Crystals that contain rhodium: c-axis product of resistivity and mean free path and Drude plasma energy

None of the values in this table are measured. The c-axis product of resistivity and mean free path and Drude plasma energy of these 13 crystals that contain rhodium come from PBE calculations carried out in VASP. The mean atomic mass follows from the formula of each crystal and was not calculated.

```
crystal	c-axis product of resistivity and mean free path (×10⁻¹⁶ Ω m²)	Drude plasma energy (eV)	mean atomic mass (u)
Al3NiRhRu (P4mm)	25.8	4.299	57.3
Al3RhIr2 (P-3m1)	19.7	4.545	94.7
LaRhSi3 (I4mm)	19.3	4.050	65.2
SrRh2P2 (I4/mmm)	16.4	4.209	71.1
Al4CuRh (I422)	12.3	6.344	45.7
RhO2 (rutile)	12.1	3.582	45.0
Co2RhW (P4/mmm)	12.0	3.978	101.2
CoRh (P3m1)	10.4	5.634	80.9
TaCo2Rh (P4/mmm)	9.5	4.500	100.4
TaAlCoRh (P4mm)	9.5	5.154	92.4
RhMo (R-3m)	7.0	8.119	99.4
PtRhIr2 (P4mm)	6.8	7.493	170.6
RhRu3 (R-3m)	5.5	8.816	101.5
```

If we sort the table by c-axis product of resistivity and mean free path, Al3NiRhRu comes out on top with 25.8 ×10⁻¹⁶ Ω m² and RhRu3 at the bottom with 5.5 ×10⁻¹⁶ Ω m². In most cases, going to a crystal with a larger c-axis product of resistivity and mean free path brings a lower mean atomic mass. The tendency does not hold everywhere. Take Al3RhIr2 and RhO2: Al3RhIr2 has the larger c-axis product of resistivity and mean free path, 19.7 ×10⁻¹⁶ Ω m² against 12.1 ×10⁻¹⁶ Ω m², but its mean atomic mass of 94.7 u is higher than the 45.0 u of RhO2. The c-axis product of resistivity and mean free path hardly differs between RhO2 (12.1 ×10⁻¹⁶ Ω m²) and Co2RhW (12.0 ×10⁻¹⁶ Ω m²). The mean atomic mass, on the other hand, does: 45.0 u against 101.2 u.